### Computed values for crystals of four elements: density, volume per atom and band gap

This table covers 8 crystals of four elements. For each, the density, volume per atom and band gap were computed with PBEsol. CP2K was used.

| crystal | density (g/cm³) | volume per atom (Å³) | band gap (eV) |
|---|---|---|---|
| Nb2B2S7O (Cm) | 3.8 | 16.32 | 0.26 |
| BaSc2TiO6 (R32) | 4.7 | 13.08 | 2.03 |
| Rb2AgBiF6 (Fm-3m) | 5.0 | 20.04 | 2.18 |
| Pb4TeSeS2 (P3m1) | 6.3 | 36.24 | 0.74 |
| Ti3Ni3SiGe2 (P-62m) | 6.8 | 13.42 | 0.00 |
| BaHfTi2O6 (P4/mmm) | 7.2 | 11.78 | 0.00 |
| La2PdPtSi4 (Amm2) | 7.3 | 19.73 | 0.00 |
| TaAlCoAg (F-43m) | 10.6 | 14.65 | 0.00 |

Crystals with a larger band gap mostly have a lower density. This is a tendency, not a strict rule. Against this tendency, the density of Rb2AgBiF6 (5.0 g/cm³) is higher than that of Nb2B2S7O (3.8 g/cm³), although Rb2AgBiF6 has a larger band gap (2.18 eV against 0.26 eV).